Calculations with r2SCAN in VASP gave the lattice parameter a and Fermi velocity of the 15 crystals of the CsCl type shown below.

```
crystal   a (Å)  mean Fermi velocity (×10⁵ m/s)
VMn      2.8548                             6.0
NiAu     3.0309                             2.5
GaPt     3.0988                             8.7
TiRe     3.1036                             6.0
RuMo     3.1066                             4.9
ZrZn     3.3246                             3.5
ScGa     3.3423                             4.5
ZrPt     3.3431                             5.7
TiIn     3.3783                             3.0
LiIn     3.3821                            12.9
ZrAu     3.4143                             3.6
LiTl     3.4491                            13.7
YNb      3.6146                             3.7
LuMg     3.7169                             4.5
BiSb     3.8826                            13.2
```

The Fermi velocity and the lattice parameter a show no evident connection here. Of all entries, BiSb has the largest lattice parameter a, at 3.8826 Å. VMn has the smallest, at 2.8548 Å.